Results for crystals of space group P2_1/c: mean nearest-neighbour distance and minimum optical phonon frequency

For 6 crystals of space group P2_1/c, mean nearest-neighbour distance and minimum optical phonon frequency were calculated with PBE using the unnamed plane-wave code. The results are given below.

| crystal | mean nearest-neighbour distance (Å) | min. optical phonon at Γ (cm⁻¹) |
|---|---|---|
| HfGeO4 | 1.9448 | 58.57 |
| WO2 | 2.0381 | 71.79 |
| HfSe2 | 2.6693 | 47.64 |
| Al9Ru2 | 2.5225 | 61.69 |
| AgP2 | 2.3108 | 50.78 |
| TiO2 | 1.9072 | 124.76 |

Where the minimum optical phonon frequency is higher, the mean nearest-neighbour distance is usually smaller. The tendency does not hold for WO2 compared with HfGeO4. With minimum optical phonon frequency values of 71.79 cm⁻¹ and 58.57 cm⁻¹, their mean nearest-neighbour distances are 2.0381 Å and 1.9448 Å, so the mean nearest-neighbour distance of WO2 is larger. The minimum optical phonon frequency ranges from 47.64 cm⁻¹ for HfSe2 to 124.76 cm⁻¹ for TiO2. Averaged over the 3 entries that contain oxygen, the minimum optical phonon frequency is 85.04 cm⁻¹, compared with 53.37 cm⁻¹ for the rest.